A table of lattice parameter b, lattice parameter c and band gap for crystals of space group Pm that contain sulfur

The table below collects the lattice parameter b, lattice parameter c and band gap for 6 crystals of space group Pm that contain sulfur, computed with AM05 in VASP. Unlike the other columns, the mean atomic mass follows from the formula alone.

```
crystal	b (Å)	mean atomic mass (u)	c (Å)	band gap (eV)
Mg4TeSe2S	4.261	51.85	7.41	1.904
Zn4TeSe2S	4.022	72.39	6.97	0.749
GaInTeS	4.034	86.05	9.84	1.097
Cd4TeSe2S	4.354	95.91	8.71	0.425
CdHg5S6	4.174	108.98	10.21	0.000
Hg4TeSe2S	4.380	140.00	7.59	0.000
```

Swap one element for the next one down its group, keep the rest, and the band gap decreases at every step: Zn4TeSe2S 0.749 eV, Cd4TeSe2S 0.425 eV, Hg4TeSe2S 0.000 eV. As a rough rule in this table, a higher mean atomic mass goes along with a smaller band gap, with some exceptions. One exception is GaInTeS against Zn4TeSe2S: GaInTeS has the higher mean atomic mass (86.05 u against 72.39 u), yet its band gap is larger, 1.097 eV against 0.749 eV.